## Data set on crystals of space group Cmmm that contain molybdenum, with volume per atom, maximum zone-centre phonon frequency without LO shift, Debye temperature and longitudinal speed of sound

PET-MAD-S 1.6 calculations in UPET 0.3.1 gave the volume per atom, maximum zone-centre phonon frequency without LO shift, Debye temperature and longitudinal speed of sound listed here for 12 crystals of space group Cmmm that contain molybdenum.

```
crystal    volume per atom (Å³)  max. phonon at Γ, no LO shift (cm⁻¹)  elastic Debye temperature (K)  longitudinal speed of sound (km/s)
W2MoSe9                  31.463                                   268                         226.08                                4.31
AgMo                     16.532                                   184                         273.20                                4.57
W2MoS9                   27.259                                   448                         347.06                                5.81
TaWMo4                   16.130                                   232                         361.22                                4.95
HfTaMo4                  16.868                                   261                         361.26                                4.98
TiTaMo4                  16.191                                   265                         382.78                                5.33
NbMo3                    16.284                                   223                         384.32                                5.33
Hf3MoN4                  11.229                                   551                         420.37                                5.47
W2MoO9                   14.898                                   924                         594.11                                7.47
Ti2NbMoN4                 9.960                                   595                         607.03                                7.66
TiAl6Mo                  15.151                                   398                         640.77                                7.62
WMoSi4                   13.295                                   438                         641.84                                7.28
```

In most pairs of crystals, the one with the higher Debye temperature also had the higher longitudinal speed of sound. Against this tendency, TiTaMo4 had a higher Debye temperature than W2MoS9 (382.78 K and 347.06 K) but a lower longitudinal speed of sound (5.33 km/s and 5.81 km/s). Going down the group in W2MoO9 594.11 K, W2MoS9 347.06 K, W2MoSe9 226.08 K, the Debye temperature decreased at every step. The Debye temperature ranged from 226.08 K for W2MoSe9 to 641.84 K for WMoSi4. The 3 crystals that contain titanium had a mean Debye temperature of 543.53 K, the others one of 401.05 K.